# Lattice parameter c, formation energy and Drude plasma energy of crystals of space group I422

We run PBEsol calculations in the unnamed plane-wave code on 6 crystals of space group I422 and collect their lattice parameter c, formation energy and Drude plasma energy in the table below. The formula alone fixes the mean atomic mass, so that column needs no calculation.

```
crystal  mean atomic mass (u)  c (Å)  formation energy (eV/atom)  Drude plasma energy (eV)
Al4CuPt                  61.1   4.94                       -0.46                       6.8
Al4CuRh                  45.7   4.98                       -0.44                       6.3
Al4CuRu                  45.4   5.12                       -0.32                       5.8
Ga4CuIr                  89.1   5.02                       -0.25                       5.8
Al4CuIr                  60.6   4.96                       -0.43                       5.7
CuPt4Ir                 172.7   4.85                        0.29                       3.5
```

Of all these crystals, CuPt4Ir shows the lowest Drude plasma energy at 3.5 eV, while Al4CuPt reaches 6.8 eV, the highest Drude plasma energy here. When the formation energy goes up, the Drude plasma energy mostly goes down. One exception shows up with Ga4CuIr and Al4CuIr: Ga4CuIr has the higher formation energy (-0.25 eV/atom against -0.43 eV/atom), and still its Drude plasma energy is higher, 5.8 eV against 5.7 eV. If we split the table, the 3 crystals that contain iridium average 5.0 eV in Drude plasma energy, while the rest average 6.3 eV.